Each row of the table is one of 10 crystals that contain platinum. The columns give the maximum atomic spin moment, density of states near the Fermi level and degree of spin polarisation near the Fermi level. These are results of LDA (VWN) calculations in FLEUR MaX-R8.1. Before these calculations, all structures were relaxed with PBE.

```
crystal     structure  max. spin moment of an atom (μB)  DOS within 0.2 eV of the Fermi level (states/eV per atom)  degree of spin polarisation (%)
Ni3Pt      Cu3Au type                             0.690                                                        1.8                               62
Fe5Pt            Cmmm                             2.762                                                        0.7                               38
CoPdPtRu         Pmmm                             1.652                                                        1.6                               12
Fe3Ni2Pt       P4/mmm                             2.673                                                        0.7                               51
FeNiPtRe         Pmmm                             1.714                                                        1.4                                5
CoCu2Pt          Cmmm                             1.788                                                        1.2                               71
Fe3Pd2Pt       P4/mmm                             2.909                                                        0.7                               54
Ni2PdPt          P2/m                             0.828                                                        1.7                               68
Sr2FePtO6      P4/mmm                             2.943                                                        0.5                               21
MnFePt2         I-4m2                             3.372                                                        0.8                               57
```

Ni3Pt has the highest density of states near the Fermi level, with 1.8 states/eV per atom. Sr2FePtO6 has the lowest, with 0.5 states/eV per atom. Crystals with a higher density of states near the Fermi level mostly have a smaller maximum atomic spin moment.

Compare MnFePt2 with Fe5Pt. MnFePt2 has a density of states near the Fermi level of 0.8 states/eV per atom, Fe5Pt one of 0.7 states/eV per atom. Still, MnFePt2 has a larger maximum atomic spin moment, with 3.372 μB against 2.762 μB. Take the 6 crystals that contain iron. Their densities of states near the Fermi level average 0.8 states/eV per atom. The remaining crystals average 1.6 states/eV per atom.